We calculated the substitution energy, distance to the site's neighbours and change in volume per atom of 15 gallium-doped crystals with PET-OMat-S, using UPET. The table shows the results.

```
crystal    crystal structure                                                                 defect  substitution energy (eV)  mean distance to neighbours (Å)  change in volume (%)
Si2GeN4                   Cc                                             Ga-doped, cell of 28 atoms                      0.38                            1.910                   0.9
GeSn6C5                 P3m1                                             Ga-doped, cell of 36 atoms                     -1.22                            1.948                  -1.5
SrSiO3      cubic perovskite                                             Ga-doped, cell of 40 atoms                      2.11                            1.990                   2.7
Si9GeC4                   Cm                                             Ga-doped, cell of 28 atoms                      0.37                            1.995                   0.0
NbB                     Cmcm                                             Ga-doped, cell of 28 atoms                      2.49                            2.134                   3.3
Si2GeSnC2               P3m1                                             Ga-doped, cell of 24 atoms                      0.00                            2.346                  -0.5
In6AsP5                 C222                                             Ga-doped, cell of 24 atoms                     -0.22                            2.453                  -1.9
Zn3Hg2Se5                R3m                                             Ga-doped, cell of 30 atoms                      0.58                            2.519                   0.7
ZnBe6Ni                 R-3m                                             Ga-doped, cell of 32 atoms                      0.88                            2.563                   3.9
BaAlGe                 P-6m2  Ga-doped, +2.25% biaxial strain in the (0001) plane, cell of 24 atoms                     -0.18                            2.598                  -0.2
NbWSi3Ge                  Pm                                             Ga-doped, cell of 24 atoms                      0.75                            2.730                   0.8
Ti4Sb3                 I-43d                                             Ga-doped, cell of 28 atoms                      0.21                            2.746                  -1.4
Ti2SiGe                 Pmmm                                             Ga-doped, cell of 32 atoms                      0.20                            2.827                   0.2
Cs2PtI6                Fm-3m                                             Ga-doped, cell of 36 atoms                     -0.30                            2.847                   0.0
ZrNi4Sn                F-43m                                             Ga-doped, cell of 24 atoms                     -0.28                            2.855                  -1.4
```

Ga-doped NbB has the highest substitution energy in the table, 2.49 eV, and Ga-doped GeSn6C5 has the lowest, -1.22 eV. Crystals with a larger change in volume per atom mostly have a higher substitution energy as well.

Ga-doped Cs2PtI6 goes against this tendency: its change in volume per atom is larger than that of Ga-doped Ti4Sb3 (0.0 % against -1.4 %), yet its substitution energy is lower (-0.30 eV against 0.21 eV). On average, the substitution energy is -0.50 eV for the 3 crystals that contain tin and 0.61 eV for the rest. Only neutral defects are considered, and each energy assumes that atoms are exchanged with the pure elements.